# Elastic constant C11 and transverse speed of sound: calculated values for crystals that contain hafnium

Below are the elastic constant C11 and transverse speed of sound of 17 crystals that contain hafnium. Each value was computed with r2SCAN in the unnamed plane-wave code.

\begin{tabular}{lrrr}
\hline
crystal & structure & C11 (GPa) & transverse speed of sound (km/s) \\
\hline
HfTi3C4 & P4/mmm & 502.4 & 5.167 \\
HfB2 & P6/mmm & 621.2 & 4.752 \\
HfTi2N3 & I4/mmm & 538.9 & 4.620 \\
Zr2HfTiN4 & I-4m2 & 571.1 & 4.439 \\
Zr2HfN3 & I4/mmm & 471.6 & 4.112 \\
HfTiPC & P4/mmm & 318.0 & 3.978 \\
Mg4HfSiO8 & F-43m & 245.6 & 3.935 \\
Hf2VCN2 & P3m1 & 476.0 & 3.915 \\
Hf3Al2WC2 & P3m1 & 320.4 & 3.374 \\
HfAl2 & P6/mmm & 197.7 & 3.107 \\
HfPdRuSi2 & I-4m2 & 298.0 & 3.071 \\
HfWC & P3m1 & 437.6 & 2.955 \\
HfZn2 & cubic Laves & 212.7 & 2.531 \\
ZrHfSe4 & I-4m2 & 175.9 & 2.256 \\
Hf2AlCu & P4/mmm & 170.9 & 2.199 \\
Hf5Se4 & I4/m & 135.2 & 2.196 \\
LiHf2 & I4/mmm & 146.3 & 1.754 \\
\hline
\end{tabular}

The elastic constant C11 is highest for HfB2 (621.2 GPa) and lowest for Hf5Se4 (135.2 GPa). In most of the table, where the transverse speed of sound is higher, the elastic constant C11 is higher as well. Mg4HfSiO8 and HfWC run against this tendency. Although the transverse speed of sound of Mg4HfSiO8 is higher, 3.935 km/s as against 2.955 km/s, its elastic constant C11 (245.6 GPa) is lower than that of HfWC (437.6 GPa). Among the 4 crystals that contain nitrogen, the elastic constant C11 averages 514.4 GPa, and among the others it averages 290.9 GPa.